We calculated the Debye temperature and Young's modulus of 14 crystals of space group Amm2. The method was PET-MAD-S 1.6, and the program was UPET 0.3.1.

```json
[
  {"crystal": "PtRu2W", "elastic Debye temperature (K)": 421.36, "Young's modulus (GPa)": 404.38},
  {"crystal": "TaNbMoP3", "elastic Debye temperature (K)": 489.66, "Young's modulus (GPa)": 280.22},
  {"crystal": "ZrTi2TaSi8", "elastic Debye temperature (K)": 555.26, "Young's modulus (GPa)": 230.84},
  {"crystal": "NbAlRu", "elastic Debye temperature (K)": 404.72, "Young's modulus (GPa)": 191.56},
  {"crystal": "ZrPN3", "elastic Debye temperature (K)": 586.59, "Young's modulus (GPa)": 183.21},
  {"crystal": "ScVPb2O6", "elastic Debye temperature (K)": 329.70, "Young's modulus (GPa)": 106.78},
  {"crystal": "AlGa3Sb2P2", "elastic Debye temperature (K)": 321.88, "Young's modulus (GPa)": 91.99},
  {"crystal": "Sc5ZrVTe2", "elastic Debye temperature (K)": 310.57, "Young's modulus (GPa)": 90.41},
  {"crystal": "VInPb2O6", "elastic Debye temperature (K)": 250.84, "Young's modulus (GPa)": 70.00},
  {"crystal": "Al2GaInSb4", "elastic Debye temperature (K)": 234.90, "Young's modulus (GPa)": 61.80},
  {"crystal": "GaIn3Sb3N", "elastic Debye temperature (K)": 213.78, "Young's modulus (GPa)": 58.98},
  {"crystal": "Y2GaIn2As", "elastic Debye temperature (K)": 199.82, "Young's modulus (GPa)": 50.81},
  {"crystal": "SrCa3Zn2As4", "elastic Debye temperature (K)": 213.96, "Young's modulus (GPa)": 37.80},
  {"crystal": "CsRbSr2Cl6", "elastic Debye temperature (K)": 176.44, "Young's modulus (GPa)": 22.92}
]
```

In most cases, a crystal with a higher Young's modulus also has a higher Debye temperature. This is a tendency, not a law. Compare PtRu2W and ZrPN3: Young's modulus 404.38 GPa and 183.21 GPa, Debye temperature 421.36 K and 586.59 K. Here the crystal with the higher Young's modulus has the lower Debye temperature, against the trend. The calculations say nothing about whether each crystal can be made. Some of them exist only on paper.